Calculated outward shift of the neighbours, maximum shift of a host atom and defect formation energy of point defects in crystals that contain palladium

Calculated values of outward shift of the neighbours, maximum shift of a host atom and defect formation energy are tabulated for 19 point defects in crystals that contain palladium. The method is PBEsol and the unnamed program.

```
crystal      crystal structure                                                            defect  mean outward shift of neighbours (Å)  max. shift of a host atom (Å)  defect formation energy (eV)
Cu2PdO4                 I4_1/a                         O vacancy (site 1 of 2), cell of 27 atoms                                 -0.02                           0.33                           1.9
Fe4Co3Pd                 Im-3m                                      Fe vacancy, cell of 31 atoms                                 -0.06                           0.32                           0.9
Pd5PtSi3                  Amm2       Pd-on-Si antisite (next to 8 Pd and 1 Pt), cell of 36 atoms                                  0.13                           0.22                           2.9
NiPdSiGe                    Pm                 Ge-on-Pd antisite (site 1 of 2), cell of 32 atoms                                  0.06                           0.20                           2.8
Co2PdPtSi4                  Pm        Co vacancy (next to 2 Co, 2 Pt and 6 Si), cell of 31 atoms                                 -0.03                           0.18                           2.2
Ni3PdSi4                    Pm                 Si-on-Ni antisite (site 3 of 3), cell of 32 atoms                                  0.06                           0.17                           2.6
Ni3Pd2PtSi3               Amm2                                      Pd vacancy, cell of 35 atoms                                 -0.02                           0.14                           1.8
Cd3Pd               Cu3Au type                                      Cd vacancy, cell of 31 atoms                                 -0.06                           0.14                           0.4
MnPd2                     Pnma                 Mn-on-Pd antisite (site 1 of 2), cell of 24 atoms                                 -0.01                           0.11                           0.4
MnFe2Ni6Pd3                 Pm  Ni vacancy (next to 2 Fe, 2 Mn, 4 Ni and 4 Pd), cell of 23 atoms                                 -0.02                           0.10                           1.6
ScPd7As2                I4/mmm                       Pd vacancy (10-fold site), cell of 29 atoms                                 -0.03                           0.09                           0.8
Co5Pd                       Cm                        Co vacancy (site 4 of 5), cell of 35 atoms                                 -0.01                           0.09                           2.2
Pd9Sn2Bi                P4/mmm                                      Sn vacancy, cell of 23 atoms                                 -0.03                           0.08                           3.6
Mn2PdIr                   C2/m                                      Pd vacancy, cell of 31 atoms                                 -0.05                           0.08                           2.2
PdPt2                   I4/mmm                                      Pt vacancy, cell of 26 atoms                                 -0.05                           0.07                           1.2
Pd5GeSn                 P4/mmm                       Pd vacancy (11-fold site), cell of 27 atoms                                 -0.06                           0.07                           1.5
TiPd5Si                 P4/mmm                Ti-on-Pd antisite (12-fold site), cell of 28 atoms                                  0.01                           0.06                           1.1
FePd3               Cu3Au type                               Fe-on-Pd antisite, cell of 32 atoms                                 -0.03                           0.05                           0.5
HfPd3                 P6_3/mmc                 Pd-on-Hf antisite (site 2 of 2), cell of 32 atoms                                  0.00                           0.04                           4.6
```

The outward shift of the neighbours does not follow the maximum shift of a host atom in any evident way in these data. The maximum shift of a host atom ranges from 0.04 Å for the Pd-on-Hf antisite in HfPd3 to 0.33 Å for the O vacancy in Cu2PdO4.